This table gives calculated values of the substitution energy and change in volume per atom for 11 hafnium-doped crystals. All values come from r2SCAN calculations run in the unnamed code.

| crystal | crystal structure | defect | substitution energy (eV) | change in volume (%) |
|---|---|---|---|---|
| V5Mo | P-3m1 | Hf-doped, cell of 36 atoms | 1.0 | 1.8 |
| TiCoSi | P-62m | Hf-doped, cell of 27 atoms | 0.1 | 1.3 |
| TiNb3N4 | P-6m2 | Hf-doped, cell of 32 atoms | 0.2 | 1.3 |
| Ta2Nb2C3 | R3m | Hf-doped, cell of 28 atoms | -0.4 | 0.8 |
| TiTaSi2 | P-6m2 | Hf-doped, cell of 36 atoms | -0.1 | 0.7 |
| NbRu3 | Cu3Au type | Hf-doped, cell of 32 atoms | -0.2 | 0.5 |
| Zr2Ti3N5 | R-3m | Hf-doped, cell of 40 atoms | 0.0 | -0.2 |
| Zr5Ga3O | P6_3/mcm | Hf-doped, cell of 36 atoms | 0.3 | -0.3 |
| Sc | fcc | Hf-doped, cell of 27 atoms | 0.1 | -0.6 |
| Ce2YO3 | P-3m1 | Hf-doped, cell of 24 atoms | 1.5 | -1.5 |
| AcN | wurtzite | Hf-doped, cell of 36 atoms | -1.1 | -2.8 |

The change in volume per atom and the substitution energy vary here without any evident relation to each other. With 1.8 %, the change in volume per atom of Hf-doped V5Mo is the largest in this table. The change in volume per atom of Hf-doped AcN, -2.8 %, is the smallest.